This page collects calculated mean nearest-neighbour distance, density and band gap for 8 crystals that contain caesium. The calculations were carried out in GPAW at the PBE level. No calculation is needed for the mean atomic mass, which is given by the formula.

```
crystal             mean nearest-neighbour distance (Å)  mean atomic mass (u)  density (g/cm³)  band gap (eV)
Cs6BiSb (P4/mmm)                                 4.0726                141.03             4.47          0.408
Cs2Se (Pnma)                                     3.5994                114.93             4.10          1.836
CsPbBr2Cl (P4/mmm)                               3.1729                107.07             4.30          1.760
CsCd4As3 (P4/mmm)                                2.9050                100.91             5.81          0.227
Cs2InAgCl6 (Fm-3m)                               2.8245                 70.12             3.86          1.028
CsW2S6 (Fd-3m)                                   2.5455                 76.99             4.58          0.000
CsMo2O6 (Fd-3m)                                  2.0855                 46.76             4.98          0.000
CsRbSiF6 (F-43m)                                 2.0519                 40.05             3.42          6.864
```

Crystals with a larger band gap tend to have a lower density. An exception is found for CsCd4As3 and CsW2S6: the band gap of CsCd4As3 is larger (0.227 eV against 0.000 eV), yet its density is higher (5.81 g/cm³ against 4.58 g/cm³).